# Films that contain aluminium: minimum direct gap, ionisation energy and electron affinity

The table below lists the minimum direct gap, ionisation energy and electron affinity of 13 films that contain aluminium. I calculated all values with HSEsol in VASP. The geometries were relaxed beforehand, using PBEsol.

| crystal | crystal structure | film | minimum direct gap (eV) | ionisation energy (eV) | electron affinity (eV) |
|---|---|---|---|---|---|
| Al3SbAs2(010) | Imm2 | 18.6 Å | 1.7 | 5.3 | 4.2 |
| TaAlTeO3(001) | – | 10 Å, Te at the surface | 0.6 | 4.7 | 4.1 |
| AlSb(110) | zinc blende | 8.7 Å | 1.8 | 5.4 | 4.1 |
| Al2SbP(11-20) | P3m1 | 4.1 Å | 2.5 | 6.0 | 3.6 |
| Al2InP3(11-20) | P3m1 | 4.0 Å | 3.0 | 6.3 | 3.5 |
| AlGaInAs3(11-20) | P3m1 | 4.1 Å | 2.5 | 5.8 | 3.5 |
| Al2PN(11-20) | P3m1 | 6.9 Å | 2.4 | 5.8 | 3.5 |
| AlGaCu2O4(001) | Pnnm | 4.4 Å | 2.3 | 5.6 | 3.3 |
| ScZnAlO4(11-20) | R3m | 4.9 Å | 4.1 | 7.0 | 3.0 |
| Al2CO(11-20) | P-6m2 | 5.2 Å | 3.4 | 5.4 | 2.7 |
| Y2ScAlO6(11-20) | – | 8 Å, O at the surface | 5.2 | 7.2 | 2.0 |
| ScAlN2(110) | P4/mmm | 10.7 Å | 2.4 | 4.3 | 1.9 |
| Al2O3(0001) | R-3c | 10.8 Å | 6.5 | 7.9 | 1.5 |

Crystals with a higher ionisation energy mostly turn out to have a larger minimum direct gap as well. Al2PN(11-20) and Al2CO(11-20) break the pattern. With 5.8 eV, Al2PN(11-20) has the higher ionisation energy (against 5.4 eV for Al2CO(11-20)), while its minimum direct gap of 2.4 eV is smaller than the 3.4 eV of Al2CO(11-20). The largest minimum direct gap in the table belongs to Al2O3(0001), at 6.5 eV, and the smallest to TaAlTeO3(001), at 0.6 eV.